## Crystals that contain copper: formation energy, basal-plane Drude plasma energy, basal-plane product of resistivity and mean free path and mean nearest-neighbour distance

Given below are formation energy, basal-plane Drude plasma energy, basal-plane product of resistivity and mean free path and mean nearest-neighbour distance of 10 crystals that contain copper, as calculated with r2SCAN using the unnamed plane-wave code.

| crystal | structure | formation energy (eV/atom) | basal-plane Drude plasma energy (eV) | basal-plane product of resistivity and mean free path (×10⁻¹⁶ Ω m²) | mean nearest-neighbour distance (Å) |
|---|---|---|---|---|---|
| Cu2PtW | P4/mmm | 0.3335 | 6.2 | 5.44 | 2.65 |
| InCuSn2 | P4/mmm | 0.3142 | 9.4 | 7.80 | 3.14 |
| AlCu5 | P-62m | -0.1362 | 7.6 | 9.03 | 2.55 |
| TaAl3Cu2 | P4mm | -0.1104 | 6.1 | 9.04 | 2.63 |
| Al2CuRh3 | P4/mmm | -0.7866 | 5.5 | 9.41 | 2.54 |
| AlCu | P4/mmm | -0.1752 | 7.2 | 10.42 | 2.57 |
| CuPd2Sb | P3m1 | 0.0884 | 5.3 | 11.79 | 2.61 |
| InCuAu2 | P-6m2 | 0.0300 | 6.6 | 12.14 | 2.74 |
| Y3Zn2Cu | P4/mmm | -0.3451 | 4.1 | 13.01 | 3.04 |
| AlCuPt2 | I-4m2 | -0.5788 | 5.0 | 15.06 | 2.65 |

The basal-plane product of resistivity and mean free path ranges from 5.44 ×10⁻¹⁶ Ω m² for Cu2PtW to 15.06 ×10⁻¹⁶ Ω m² for AlCuPt2. A tendency is seen: as the basal-plane product of resistivity and mean free path rises, the basal-plane Drude plasma energy mostly falls. Compare InCuAu2 (basal-plane product of resistivity and mean free path 12.14 ×10⁻¹⁶ Ω m², basal-plane Drude plasma energy 6.6 eV) with Al2CuRh3 (basal-plane product of resistivity and mean free path 9.41 ×10⁻¹⁶ Ω m², basal-plane Drude plasma energy 5.5 eV). InCuAu2 has the larger basal-plane product of resistivity and mean free path, yet the higher basal-plane Drude plasma energy.